# Volume per atom and density of crystals of two elements

VASP calculations with BLYP gave the volume per atom and density of the 11 crystals of two elements tabulated below. The mean atomic mass is not calculated but follows from the formula.

```
crystal   structure  volume per atom (Å³)  mean atomic mass (u)  density (g/cm³)
CuO          I4/mmm                  10.0                 39.77             6.61
TiC       rock salt                  10.5                 29.94             4.73
TiO2       P4_2/mnm                  10.9                 26.62             4.04
Ni3Si    Cu3Au type                  11.3                 51.04             7.47
ZrO2       fluorite                  11.5                 41.07             5.93
MoSi2        P6_222                  14.2                 50.71             5.91
NiSi2      fluorite                  14.3                 38.29             4.45
CuAu           R-3m                  16.6                130.26            13.00
TiO          P4/mmm                  17.5                 31.93             3.03
InPd      CsCl type                  19.6                110.62             9.40
LaTe      rock salt                  36.5                133.25             6.07
```

Crystals with a higher mean atomic mass mostly have a higher density. Against this, MoSi2 has a higher mean atomic mass than CuO (50.71 u against 39.77 u) but a lower density (5.91 g/cm³ against 6.61 g/cm³).

Although its atoms are heavier, MoSi2 is the less dense of the two because they take up more room: 14.2 Å³ per atom against 10.0 Å³ for CuO. The same reversal holds for LaTe relative to Ni3Si: a higher mean atomic mass (133.25 u against 51.04 u) together with a lower density (6.07 g/cm³ against 7.47 g/cm³). LaTe has heavier atoms than Ni3Si but is still less dense, since its volume per atom of 36.5 Å³ exceeds the 11.3 Å³ of Ni3Si. Mean density: 3.93 g/cm³ for the 3 crystals that contain titanium, 7.36 g/cm³ for the rest. CuAu has the highest density in the table (13.00 g/cm³), TiO the lowest density (3.03 g/cm³).